## Volume per atom, longitudinal speed of sound and Poisson's ratio of crystals that contain carbon

This table covers 8 crystals that contain carbon. It shows volume per atom, longitudinal speed of sound and Poisson's ratio. Each value is a PET-MAD-S 1.6 result from UPET.

```
crystal,structure,volume per atom (Å³),longitudinal speed of sound (km/s),Poisson's ratio
TiNbCN,P4/mmm,10.50,8.444,0.234
NbVC2,P4/mmm,10.30,8.219,0.248
TiTaCN,P4/mmm,10.39,6.966,0.248
ZrHf4C4N,Imm2,12.46,6.212,0.192
Si6Ge2Sn3C,P3,21.58,5.745,0.242
Ta3Nb3C2N,P3,13.75,5.647,0.314
NbWCO,Pmma,11.15,5.586,0.342
ScTaInC,P3m1,16.70,4.731,0.247
```

Of all the crystals here, Si6Ge2Sn3C has the largest volume per atom. Its value is 21.58 Å³. The smallest volume per atom is that of NbVC2, 10.30 Å³. There is a tendency here. Crystals with a larger volume per atom mostly show a lower longitudinal speed of sound. One exception is Si6Ge2Sn3C compared with NbWCO. The volume per atom of Si6Ge2Sn3C is larger (21.58 Å³ against 11.15 Å³). Its longitudinal speed of sound, 5.745 km/s, is still higher than the 5.586 km/s of NbWCO. Of the crystals listed, 4 contain niobium. On average their volume per atom is 11.43 Å³, against 15.28 Å³ for the rest.